# Crystals that contain selenium: calculated density, formation energy and band gap

Listed below are 12 crystals that contain selenium together with their density, formation energy and band gap, as calculated with LDA using CP2K. The mean atomic mass requires no calculation, since it is determined by the formula alone.

| crystal | structure | density (g/cm³) | formation energy (eV/atom) | mean atomic mass (u) | band gap (eV) |
|---|---|---|---|---|---|
| CdHg4Te4Se | R-3m | 9.7 | -0.13 | 150 | 0.000 |
| Hg4SnTe4Se | R3m | 9.5 | -0.14 | 151 | 0.000 |
| BiSbSe3 | Pnma | 7.1 | -0.25 | 114 | 0.783 |
| Ga2In6Te6SeS | P1 | 6.8 | -0.33 | 107 | 0.000 |
| Ge2Sb4Te7Se | Cm | 6.6 | -0.10 | 115 | 0.189 |
| Ga4Te3Se3 | C2/m | 6.4 | -0.29 | 90 | 0.000 |
| Ge4SnTe4Se | R3m | 6.4 | -0.13 | 100 | 0.438 |
| CuSe | zinc blende | 6.1 | -0.11 | 71 | 0.000 |
| Cs2CdSe2O6 | R-3m | 5.4 | -1.40 | 57 | 3.731 |
| ZnSeO4 | I4_1/a | 5.1 | -0.97 | 35 | 2.027 |
| Sc2SeO2 | I4/mmm | 4.8 | -3.20 | 40 | 1.118 |
| Mg2GaAgSe4 | I-42m | 4.5 | -0.78 | 68 | 1.136 |

Crystals with a higher mean atomic mass tend to have a smaller band gap. The comparison of BiSbSe3 with CuSe departs from the trend: the mean atomic mass is 114 u for BiSbSe3 and 71 u for CuSe, but the band gap is 0.783 eV and 0.000 eV, so BiSbSe3 has the larger value. The 3 crystals that contain oxygen have a mean band gap of 2.292 eV, while the others average 0.283 eV.

Whether each of these crystals can actually be made is not established by such calculations. Some are known only on paper.